The following table holds 13 crystals that contain phosphorus. For each of them the Young's modulus and volume per atom were calculated with PET-OMat-S, and the program used was UPET 0.3.1.

| crystal | Young's modulus (GPa) | volume per atom (Å³) |
|---|---|---|
| Ta2NbCrP4 (Pmn2_1) | 256 | 15.2 |
| CsZr2P2 (I4/mmm) | 28 | 31.2 |
| LiAlSn2P4 (I-4) | 75 | 23.4 |
| Ga7As3P4 (R3m) | 108 | 22.1 |
| Ga7Sb3P4 (R3m) | 85 | 24.6 |
| Y4P3N (Pm-3m) | 149 | 21.0 |
| B3P2N (Cmc2_1) | 428 | 9.6 |
| In3BP4 (P-43m) | 101 | 21.9 |
| Hf2Ni8AsP3 (Amm2) | 203 | 12.4 |
| TaNb5P6 (Amm2) | 295 | 16.2 |
| AlSb5P6 (Pm) | 47 | 23.2 |
| In4SbAsP2 (Pmm2) | 65 | 29.6 |
| Au4As5P (Cm) | 55 | 22.6 |

The Young's modulus ranges from 28 GPa for CsZr2P2 up to 428 GPa for B3P2N. Crystals with a larger volume per atom mostly have a lower Young's modulus. Ga7Sb3P4 and Au4As5P go against the tendency. Although the volume per atom of Ga7Sb3P4 is larger (24.6 Å³ versus 22.6 Å³), its Young's modulus is higher than that of Au4As5P (85 GPa versus 55 GPa). Of the crystals in the table, 3 contain antimony. Their mean Young's modulus is 66 GPa, while that of the others is 170 GPa.

Some of these crystals exist only on paper, and calculations like these do not show which of them can be made.